**Calculated substitution energy and distance to the site's neighbours of point defects in crystals that contain nitrogen**

The table lists the substitution energy and distance to the site's neighbours of 12 point defects in crystals that contain nitrogen. We calculate all values with SevenNet-0 in SevenNet.

| crystal | crystal structure | defect | substitution energy (eV) | mean distance to neighbours (Å) |
|---|---|---|---|---|
| Zr2Hf2C3N | R-3m | Bi-doped, cell of 32 atoms | 6.0 | 2.50 |
| Al4PN3 | Pm | C-doped, cell of 32 atoms | 2.2 | 1.92 |
| HfTiN | Cmmm | C-doped, cell of 24 atoms | 1.8 | 2.21 |
| Sc3GaN4 | Pmm2 | Cd-doped, cell of 32 atoms | 1.6 | 2.32 |
| Mg2AlIN2 | I-4m2 | Li-doped, cell of 30 atoms | 1.4 | 2.10 |
| ScInN2 | R-3m | Ge-doped, −2% biaxial strain in the (0001) plane, cell of 28 atoms | 0.9 | 2.17 |
| Nb3CN2 | P-6m2 | Mo-doped, cell of 24 atoms | 0.9 | 2.25 |
| AlGa2N3 | I-4m2 | Si-doped, cell of 30 atoms | 0.8 | 1.80 |
| La2PN | R-3m | Pr-doped, cell of 28 atoms | 0.1 | 2.82 |
| ZrHfTiN3 | P3m1 | O-doped, cell of 24 atoms | -1.3 | 2.28 |
| TiN | rock salt | O-doped, cell of 32 atoms | -1.6 | 2.12 |
| Sn3N4 | P31c | O-doped, cell of 28 atoms | -3.0 | 2.12 |

No systematic connection between substitution energy and distance to the site's neighbours appears in these data. The distance to the site's neighbours ranges from 1.80 Å for Si-doped AlGa2N3 to 2.82 Å for Pr-doped La2PN. The 3 crystals that contain aluminium have a mean distance to the site's neighbours of 1.94 Å, and the remaining ones a mean distance to the site's neighbours of 2.31 Å.

We treat the defects as neutral and take the pure elements as the source and sink of the exchanged atoms.